## Data set: crystals that contain lanthanum and their formation energy, density and volume per atom

This exercise uses calculated data for 14 crystals that contain lanthanum. The table gives formation energy, density and volume per atom, obtained with PBE in VASP. Note on the mass column: it comes from the formula alone, not from the calculations.

```
crystal,structure,formation energy (eV/atom),density (g/cm³),volume per atom (Å³),mean atomic mass (u)
La2ScAlO6,P-6m2,-3.291,5.09,14.54,45
LaSc2AlO6,R3,-3.281,4.76,12.28,35
NaLaZr2O6,Pmma,-3.215,5.31,13.78,44
LaYSc2O6,P4/mmm,-3.206,5.18,13.26,41
Ba2LaNbO6,P4/mmm,-2.828,5.90,16.97,60
LaTiAlPbO6,F-43m,-2.789,7.29,11.77,52
LaYGa2O6,P4/mmm,-2.522,6.61,11.64,46
KLaMgTeO6,F-43m,-2.151,5.55,12.74,43
La4S3N2,Pnnm,-1.947,5.23,24.00,76
LaGdPt2Bi2,P-4m2,-1.024,11.25,27.16,184
LaAu3,Fm-3m,-0.675,13.34,22.71,182
LaAl7Au3,R-3c,-0.539,7.38,18.79,84
LaTiSi2,Pmc2_1,-0.507,4.76,21.20,61
La2Al8Ru,P4/mmm,-0.404,4.38,20.49,54
```

Compare any two crystals in the table. In most cases, the one with the larger volume per atom also has the higher mean atomic mass. An exception to the trend: LaYSc2O6 has a larger volume per atom than LaYGa2O6 (13.26 Å³ against 11.64 Å³), but a lower mean atomic mass (41 u against 46 u). Of the crystals in the table, 8 contain oxygen. Their average volume per atom is 13.37 Å³. For the remaining crystals the average is 22.39 Å³. Of all the crystals, LaGdPt2Bi2 has the largest volume per atom, with 27.16 Å³. At the other end stands LaYGa2O6, with 11.64 Å³.